Table of band gap, effective electron mass and effective hole mass for crystals of three elements

Calculated values, PW91 in FLEUR: band gap, effective electron mass and effective hole mass for 8 crystals of three elements, one row per crystal. Before these runs, the structures were relaxed with r2SCAN. Mean atomic masses follow from the formulas alone.

| crystal | structure | band gap (eV) | mean atomic mass (u) | electron mass (mₑ) | hole mass (mₑ) |
|---|---|---|---|---|---|
| SrClF | P4/nmm | 5.9 | 47.4 | 0.6 | 1.562 |
| BaClF | P4/nmm | 5.4 | 63.9 | 0.6 | 1.558 |
| Na3LiH4 | Pm-3m | 3.6 | 10.0 | 0.6 | 1.034 |
| BaSrO4 | P4/mmm | 2.6 | 48.2 | 0.6 | 2.630 |
| GeClF | P4/nmm | 2.5 | 42.4 | 0.5 | 0.820 |
| CsPbBr3 | cubic perovskite | 1.7 | 116.0 | 0.2 | 0.162 |
| RbNbN2 | R-3m | 0.8 | 51.6 | 0.5 | 0.318 |
| Pb3SeS2 | I4/mmm | 0.4 | 127.4 | 0.1 | 0.137 |

The effective hole mass of BaSrO4, 2.630 mₑ, is the largest effective hole mass here, while that of Pb3SeS2, 0.137 mₑ, is the smallest effective hole mass. As a rough rule, a larger effective hole mass comes with a larger effective electron mass in these crystals.